# Calculated elastic constant C44, minimum optical phonon frequency and volume per atom for crystals that contain gallium

For 9 crystals that contain gallium, elastic constant C44, minimum optical phonon frequency and volume per atom were calculated with PET-OMAD-S, using UPET 0.3.1. The table gives the results.

| crystal | C44 (GPa) | min. optical phonon at Γ (cm⁻¹) | volume per atom (Å³) |
|---|---|---|---|
| Ga2InSbN2 (P3m1) | 1 | 35.71 | 16.82 |
| Li2Ga2HgAs (P3m1) | 20 | 56.80 | 18.79 |
| GaInSb2 (R-3m) | 33 | 62.40 | 25.22 |
| GaCuSiSe4 (I-4) | 39 | 71.90 | 22.58 |
| AlGa2In2N5 (I-4m2) | 100 | 84.24 | 12.72 |
| TiAlGa (I4_1md) | 70 | 92.13 | 15.26 |
| YScGaN3 (P3m1) | 72 | 93.83 | 11.57 |
| Sc2AlGa2N5 (I-4m2) | 73 | 98.62 | 12.27 |
| GaIr2Pb (P-6m2) | 87 | 102.11 | 18.52 |

AlGa2In2N5 has the highest elastic constant C44 in the table, 100 GPa. Ga2InSbN2 has the lowest, 1 GPa. Sorting by elastic constant C44 brings out a trend. A higher elastic constant C44 generally means a higher minimum optical phonon frequency. AlGa2In2N5 and YScGaN3 go against this. AlGa2In2N5 has the higher elastic constant C44 (100 GPa against 72 GPa), yet its minimum optical phonon frequency is lower: 84.24 cm⁻¹ against 93.83 cm⁻¹. Mean elastic constant C44: 81 GPa for the 3 crystals that contain aluminium, 42 GPa for the others.